### Calculated minimum direct gap and mean nearest-neighbour distance of crystals that contain indium

For 14 crystals that contain indium, the minimum direct gap and mean nearest-neighbour distance listed here come from calculations with r2SCAN, carried out in the unnamed plane-wave code. The mean atomic mass listed in the table is not a result of the calculations. It follows directly from the chemical formula.

| crystal | structure | minimum direct gap (eV) | mean atomic mass (u) | mean nearest-neighbour distance (Å) |
|---|---|---|---|---|
| LiInO2 | I4_1/amd | 3.2 | 38 | 2.168 |
| YGaIn2O6 | R3 | 3.0 | 48 | 2.056 |
| ScAl2InO6 | P2_1/c | 2.8 | 31 | 1.835 |
| Sr2NbInO6 | P4/mmm | 2.2 | 48 | 2.148 |
| AlInP2 | R3m | 1.9 | 51 | 2.427 |
| Zn4GaInO7 | P6_3/mmc | 1.5 | 43 | 1.970 |
| AlIn3P4 | P3m1 | 1.5 | 62 | 2.482 |
| AlIn3AsP3 | Cm | 1.4 | 67 | 2.456 |
| AlInAs2 | R3m | 1.1 | 73 | 2.501 |
| In5BP6 | Cm | 0.9 | 64 | 2.310 |
| AlIn2As3 | Imm2 | 0.8 | 80 | 2.518 |
| AlIn3As4 | P3m1 | 0.5 | 84 | 2.570 |
| InBiO2 | P4mm | 0.5 | 89 | 2.254 |
| In2Cu2SeS3 | C2 | 0.3 | 66 | 2.368 |

The mean atomic mass and the minimum direct gap tend to pull in opposite directions: where the mean atomic mass is higher, the minimum direct gap is usually smaller. The trend does not always hold. AlIn2As3 has a higher mean atomic mass than In2Cu2SeS3 (80 u against 66 u), yet its minimum direct gap is larger: 0.8 eV compared with 0.3 eV. The same kind of departure appears for AlIn3AsP3 and In5BP6. Here AlIn3AsP3 is the crystal with the higher mean atomic mass, at 67 u rather than 64 u, but its minimum direct gap, 1.4 eV, is larger than the 0.9 eV of In5BP6. Among the 6 entries that contain oxygen, the mean minimum direct gap is 2.2 eV, while for the others it is 1.1 eV.